The table below lists the calculated mean nearest-neighbour distance and surface energy of 11 films that contain tin. All values were obtained with MACE-MPA-0 in MACE 0.3.16.

| crystal | crystal structure | film | mean nearest-neighbour distance (Å) | surface energy (J/m²) |
|---|---|---|---|---|
| Ge2SnTeSe2(11-20) | P3m1 | 4.2 Å | 2.671 | 0.15 |
| Sn3Se2S(10-10) | P-3m1 | 3.6 Å | 2.699 | 0.35 |
| PtSn2(111) | fluorite | 14.9 Å | 2.812 | 0.52 |
| LiCuSn2(11-20) | P-3m1 | 4.2 Å | 2.665 | 0.60 |
| SrCaSn(010) | Pnma | 7.7 Å | 3.188 | 0.62 |
| CuAuSn(100) | I4/mmm | 8.2 Å | 2.704 | 0.67 |
| ZnAg2SnO4(010) | C2/m | 4.8 Å | 2.017 | 0.83 |
| NiCu2Sn(100) | Pmmn | 4.3 Å | 2.554 | 0.86 |
| Sr2TiSnO6(100) | I4/m | 11.2 Å | 2.066 | 0.99 |
| SnO2(001) | Pbcn | 5.2 Å | 2.029 | 1.25 |
| MnNi2Sn(110) | Heusler | 6.3 Å | 2.548 | 1.26 |

The largest mean nearest-neighbour distance in the table belongs to SrCaSn(010) (3.188 Å), the smallest to ZnAg2SnO4(010) (2.017 Å). As a rule, though not without exceptions, the surface energy falls as the mean nearest-neighbour distance rises. One departure from the rule concerns SrCaSn(010) and Ge2SnTeSe2(11-20). Although SrCaSn(010) has the larger mean nearest-neighbour distance (3.188 Å, compared with 2.671 Å), its surface energy of 0.62 J/m² is higher than the 0.15 J/m² of Ge2SnTeSe2(11-20). One more counterexample is found in MnNi2Sn(110) and ZnAg2SnO4(010). Even though MnNi2Sn(110) has the larger mean nearest-neighbour distance of the two (2.548 Å versus 2.017 Å), the surface energy of MnNi2Sn(110) is higher, at 1.26 J/m² compared with 0.83 J/m². Similar mean nearest-neighbour distances of 2.671 Å and 2.665 Å conceal a clear difference in surface energy between Ge2SnTeSe2(11-20) and LiCuSn2(11-20): 0.15 J/m² compared with 0.60 J/m².